We run PBE calculations in GPAW 26.7.0 on 8 crystals of space group P2/m and collect their minimum optical phonon frequency, formation energy, bulk modulus and band gap in the table below.

\begin{tabular}{lrrrr}
\hline
crystal & min. optical phonon at Γ (cm⁻¹) & formation energy (eV/atom) & bulk modulus (GPa) & band gap (eV) \\
\hline
ZrW2Mo & 131.7 & 0.0742 & 218.5 & 0.000 \\
RuOsAs4 & 128.9 & -0.2921 & 158.2 & 0.454 \\
AlNiCu2 & 91.7 & -0.2406 & 146.6 & 0.000 \\
PdPtS2 & 43.3 & -0.3959 & 113.1 & 0.000 \\
K6BrCl5 & 53.1 & -1.9745 & 16.5 & 4.720 \\
Cs5RbCl6 & 25.0 & -1.9615 & 15.2 & 4.986 \\
Cs5RbBr6 & 25.0 & -1.8374 & 12.5 & 4.178 \\
Cs5RbI6 & 22.2 & -1.6398 & 10.1 & 3.617 \\
\hline
\end{tabular}

If we scan the bulk modulus column, ZrW2Mo comes out on top and Cs5RbI6 ends up at the bottom. If we compare any two crystals, the one with the higher minimum optical phonon frequency most often has the higher bulk modulus as well. Take K6BrCl5 and PdPtS2. The minimum optical phonon frequency of K6BrCl5 is higher, 53.1 cm⁻¹ against 43.3 cm⁻¹, but its bulk modulus, 16.5 GPa, is lower than that of PdPtS2, 113.1 GPa. In the series Cs5RbCl6 15.2 GPa, Cs5RbBr6 12.5 GPa, Cs5RbI6 10.1 GPa, one element moves down its group, and the bulk modulus drops at every step. Averaging the bulk modulus over the 3 crystals that contain rubidium gives 12.6 GPa. Over the remaining crystals it gives 130.6 GPa. The band gaps we calculate with PBE are usually smaller than the measured ones.